For 14 crystals of space group C2/m we calculated the Young's modulus, density and minimum optical phonon frequency with MACE-MPA-0, using MACE. The results are collected in the table below. The mean atomic mass follows from the formula, so it does not depend on the method used.

\begin{tabular}{lrrrr}
\hline
crystal & mean atomic mass (u) & Young's modulus (GPa) & density (g/cm³) & min. optical phonon at Γ (cm⁻¹) \\
\hline
Al4SiO8 & 20 & 270.2 & 3.441 & 174.9 \\
NaLiTi2O4 & 24 & 171.0 & 3.826 & 97.0 \\
Sc5InN6 & 35 & 333.0 & 5.014 & 120.8 \\
Ga2In2SiO8 & 40 & 157.2 & 5.384 & -141.7 \\
TiRuSb2O6 & 49 & 93.7 & 6.211 & -259.4 \\
Zr6CN5 & 52 & 365.2 & 7.052 & 118.3 \\
HfTiN2 & 64 & 338.8 & 9.821 & 111.8 \\
Co4CuRu & 67 & 255.7 & 9.456 & 101.1 \\
In4TeSeO4 & 73 & 69.0 & 6.206 & -46.3 \\
V2TeSe & 77 & 75.8 & 6.769 & -47.8 \\
Ta3Nb4P7 & 81 & 197.0 & 8.546 & 38.6 \\
Ti2Ta4N3 & 96 & 291.1 & 12.107 & 109.0 \\
LaLuTl2S4 & 106 & 53.2 & 6.344 & 34.4 \\
TaW6 & 183 & 369.8 & 18.655 & 96.6 \\
\hline
\end{tabular}

The highest minimum optical phonon frequency in the table belongs to Al4SiO8, and the lowest minimum optical phonon frequency belongs to TiRuSb2O6. Sorting by Young's modulus and by minimum optical phonon frequency gives broadly similar orders, since crystals with a higher Young's modulus tend to have a higher minimum optical phonon frequency. A counterexample: TaW6 (Young's modulus 369.8 GPa, minimum optical phonon frequency 96.6 cm⁻¹) and Al4SiO8 (Young's modulus 270.2 GPa, minimum optical phonon frequency 174.9 cm⁻¹). The Young's modulus of TaW6 is higher, yet its minimum optical phonon frequency is lower. The mean minimum optical phonon frequency is -35.1 cm⁻¹ among the 5 crystals that contain oxygen and 75.9 cm⁻¹ among those that do not. A reminder for anyone new to these tables: phonon frequencies printed as negative numbers are imaginary frequencies. Their presence tells us that the structure is not stable in this form.